**Computed values of densities of states near the Fermi level in crystals that contain nickel**

SIESTA was used with PBE to calculate densities of states near the Fermi level. The calculations cover 15 crystals that contain nickel. The table below gives the results. The structures used here come from a prior relaxation with LDA. The mean atomic mass is not a calculated result. It follows directly from the chemical formula. Not all of these crystals are known to be makeable. Some exist only on paper, and calculations of this kind do not settle the question.

| crystal | structure | mean atomic mass (u) | DOS within 0.2 eV of the Fermi level (states/eV per atom) |
|---|---|---|---|
| CoNiGe2 | Pmc2_1 | 65.7 | 0.34 |
| NiPtSiGe | Pmn2_1 | 88.6 | 0.26 |
| Ni2SiGe | Pmc2_1 | 54.5 | 0.28 |
| CoNiP2 | P4/mmm | 44.9 | 0.63 |
| Ta2Ni | I4/mcm | 140.2 | 0.95 |
| FeNiS4 | P2/m | 40.5 | 0.56 |
| Ni2AuPtSi2 | P3m1 | 94.3 | 0.35 |
| Ni4CuAuSn2 | R-3m | 91.6 | 0.49 |
| NiPtSi2 | Pmn2_1 | 77.5 | 0.27 |
| TiNiCu | I4mm | 56.7 | 0.45 |
| Fe3NiB2 | Fmm2 | 41.3 | 0.67 |
| TaMnAlNi | F-43m | 80.4 | 0.75 |
| CdNiO2 | P3m1 | 50.8 | 0.53 |
| TaNiSi | half-Heusler | 89.2 | 0.70 |
| AlNi | P6/mmm | 42.8 | 0.37 |

The density of states near the Fermi level is highest for Ta2Ni (0.95 states/eV per atom) and lowest for NiPtSiGe (0.26 states/eV per atom). Knowing the mean atomic mass of a crystal in this table says little about its density of states near the Fermi level. NiPtSiGe and TaNiSi have nearly the same mean atomic mass, 88.6 u and 89.2 u. Their density of states near the Fermi level differs clearly, with 0.26 states/eV per atom for NiPtSiGe and 0.70 states/eV per atom for TaNiSi. Averaged over the 3 crystals that contain tantalum, the density of states near the Fermi level is 0.80 states/eV per atom. Averaged over the others, it is 0.43 states/eV per atom.